# Results for silicon-doped crystals: substitution energy and change in volume per atom

Using VASP with PBE, I calculated the substitution energy and change in volume per atom of 11 silicon-doped crystals, as listed below.

```
crystal     crystal structure                      defect  substitution energy (eV)  change in volume (%)
NbN                    I4_1md  Si-doped, cell of 36 atoms                       4.8                  2.98
Ca3Ag3BiP2                P-6  Si-doped, cell of 27 atoms                       1.5                  0.63
BP                   wurtzite  Si-doped, cell of 36 atoms                       1.6                  0.32
AlAs              zinc blende  Si-doped, cell of 32 atoms                       2.0                  0.11
Al2Ga3N5                I-4m2  Si-doped, cell of 50 atoms                       0.1                 -0.23
YCuAs2                 P4/nmm  Si-doped, cell of 32 atoms                       1.0                 -0.26
Ca3Hg3As2P                 P3  Si-doped, cell of 27 atoms                       0.9                 -0.44
Ga4AsP3                  R-3m  Si-doped, cell of 32 atoms                       0.9                 -0.45
Ga4Sb3As                  R3m  Si-doped, cell of 32 atoms                       1.0                 -0.57
CdPt5As                P4/mmm  Si-doped, cell of 28 atoms                      -1.2                 -0.77
Sb                       R-3m  Si-doped, cell of 32 atoms                       0.7                 -2.04
```

There was a general tendency for a larger change in volume per atom to go with a higher substitution energy. One exception was Si-doped Al2Ga3N5: its change in volume per atom was larger than that of Si-doped Ga4Sb3As (-0.23 % against -0.57 %), yet its substitution energy was lower (0.1 eV against 1.0 eV).

I found a further exception in Si-doped Ca3Ag3BiP2 compared with Si-doped AlAs. The change in volume per atom of Si-doped Ca3Ag3BiP2 was larger (0.63 % vs. 0.11 %), but the substitution energy of Si-doped Ca3Ag3BiP2 was lower (1.5 eV vs. 2.0 eV). The smallest change in volume per atom belonged to Si-doped Sb (-2.04 %) and the largest change in volume per atom to Si-doped NbN (2.98 %).